## Band gap, effective electron mass, volume per atom and effective hole mass, computed for crystals of space group P-3m1

Below you'll find the band gap, effective electron mass, volume per atom and effective hole mass of 9 crystals of space group P-3m1. Everything was calculated in VASP at the r2SCAN+D3(BJ) level.

| crystal | band gap (eV) | electron mass (mₑ) | volume per atom (Å³) | hole mass (mₑ) |
|---|---|---|---|---|
| PtSn3S8 | 1.61 | 1.363 | 21.8 | 0.64 |
| Zr3Se4S2 | 0.58 | 0.538 | 24.6 | 0.29 |
| CaH2O2 | 4.97 | 0.488 | 10.5 | 1.29 |
| Mg3P2 | 1.59 | 0.337 | 18.9 | 0.36 |
| Mg2In2Te2Se3 | 1.59 | 0.293 | 28.1 | 0.36 |
| GaInS2 | 1.53 | 0.205 | 23.9 | 0.41 |
| Bi4P2Se3 | 0.51 | 0.133 | 27.0 | 0.22 |
| GaInSe2 | 0.94 | 0.129 | 27.0 | 0.25 |
| Bi4As2Se3 | 0.51 | 0.109 | 27.9 | 0.25 |

Volume per atom and effective hole mass mostly pull in opposite directions in this table. One exception is Mg2In2Te2Se3 against Bi4P2Se3: Mg2In2Te2Se3 has the larger volume per atom (28.1 Å³ versus 27.0 Å³), but its effective hole mass is larger, 0.36 mₑ versus 0.22 mₑ. The largest volume per atom in the table belongs to Mg2In2Te2Se3, at 28.1 Å³, and the smallest to CaH2O2, at 10.5 Å³. The 5 crystals that contain selenium have a mean volume per atom of 26.9 Å³, the rest 18.8 Å³.